# Crystals of space group Cm that contain carbon, with density and volume per atom

This table holds calculated density and volume per atom for 8 crystals of space group Cm that contain carbon. The method is GFN1-xTB, and the program is tblite 0.8.0. The column with the mean atomic mass needs no calculation. The formula fixes it.

| crystal | density (g/cm³) | volume per atom (Å³) | mean atomic mass (u) |
|---|---|---|---|
| Si4GeC5 | 3.55 | 11.46 | 25 |
| Si5Ge2C5 | 2.94 | 16.27 | 29 |
| Si4SnC5 | 4.17 | 11.60 | 29 |
| Si4PbC5 | 5.17 | 12.20 | 38 |
| Si6Ge5C | 3.64 | 20.68 | 45 |
| Ge7SnC4 | 5.65 | 16.54 | 56 |
| Ge3C | 5.22 | 18.27 | 57 |
| Ge11C | 5.02 | 22.35 | 68 |

The density ranges from 2.94 g/cm³ for Si5Ge2C5 up to 5.65 g/cm³ for Ge7SnC4. Crystals with a higher density mostly have a higher mean atomic mass too.

Compare Ge7SnC4 and Ge11C. The density of Ge7SnC4 is higher, 5.65 g/cm³ against 5.02 g/cm³, but its mean atomic mass is lower: 56 u against 68 u. Heavier atoms would raise the density of Ge11C, but they are spread out more, 22.35 Å³ per atom against 16.54 Å³ for Ge7SnC4. Since density is mean atomic mass over volume per atom, Ge11C ends up the less dense crystal. Mean density: 3.89 g/cm³ for the 5 crystals that contain silicon, 5.30 g/cm³ for all others.